Data set: crystals of space group P1 and their band gaps

This exercise uses calculated data for 8 crystals of space group P1. The table gives band gaps, obtained with PBE in GPAW. The mean atomic mass is not a calculated result. It follows directly from the chemical formula.

| crystal | mean atomic mass (u) | band gap (eV) |
|---|---|---|
| ZnBe10CdO12 | 19.16 | 3.211 |
| Al7SbAs3P3 | 44.88 | 1.381 |
| MgZn2HgSe2S2 | 72.21 | 1.027 |
| Si3GeSn2C4 | 44.23 | 0.806 |
| Te4Se5 | 100.58 | 0.597 |
| Pb4TeS3 | 131.57 | 0.541 |
| ZrHf2SnSe8 | 99.89 | 0.236 |
| AlGa2InSb4 | 96.04 | 0.000 |

The largest band gap in the table belongs to ZnBe10CdO12, at 3.211 eV. The smallest belongs to AlGa2InSb4, at 0.000 eV. Compare any two crystals in the table. In most cases, the one with the higher mean atomic mass has the smaller band gap. Te4Se5 and AlGa2InSb4 run against this tendency. Although Te4Se5 has the higher mean atomic mass (100.58 u, compared with 96.04 u for AlGa2InSb4), its band gap of 0.597 eV is larger than the 0.000 eV of AlGa2InSb4.